**Results for films with (100) faces: minimum direct gap, electron affinity and ionisation energy**

The table lists the minimum direct gap, electron affinity and ionisation energy of 11 films with (100) faces, calculated with PBE+D4 in VASP 6.6.1. Structures come from an earlier relaxation with PBE.

```
crystal         crystal structure                    film  minimum direct gap (eV)  electron affinity (eV)  ionisation energy (eV)
KAlBrF3(100)                    –  7 Å, Br at the surface                      4.4                    2.57                     7.0
CaMgH4(100)                P2_1/m                  11.5 Å                      2.9                    3.21                     5.8
KAlClF3(100)                    –  7 Å, Cl at the surface                      5.1                    2.66                     7.8
Zn2CdSeS2(100)               Imm2                   8.0 Å                      1.9                    4.01                     5.9
MgSiO3(100)                  C2/m                  18.8 Å                      4.5                    3.31                     7.7
KAlF4(100)                      –   7 Å, F at the surface                      6.4                    2.69                     9.1
KAlHF3(100)                     –   7 Å, H at the surface                      5.9                    1.62                     7.2
Ga2O3(100)                   C2/m                   6.1 Å                      2.0                    5.02                     7.1
InHO2(100)                 Pmn2_1                  16.7 Å                      1.6                    4.88                     6.4
Al2O3(100)                   C2/m                  17.4 Å                      4.5                    2.53                     6.8
Mg5TeSe3S(100)               Imm2                   8.6 Å                      2.0                    3.44                     5.5
```

Crystals with a larger minimum direct gap mostly have a smaller electron affinity. An exception appears with KAlF4(100), whose minimum direct gap of 6.4 eV exceeds that of Al2O3(100) (4.5 eV). Its electron affinity, 2.69 eV, is nevertheless larger than that of Al2O3(100), 2.53 eV. Averaged over the 5 crystals that contain aluminium, the minimum direct gap is 5.3 eV. For the rest it is 2.5 eV.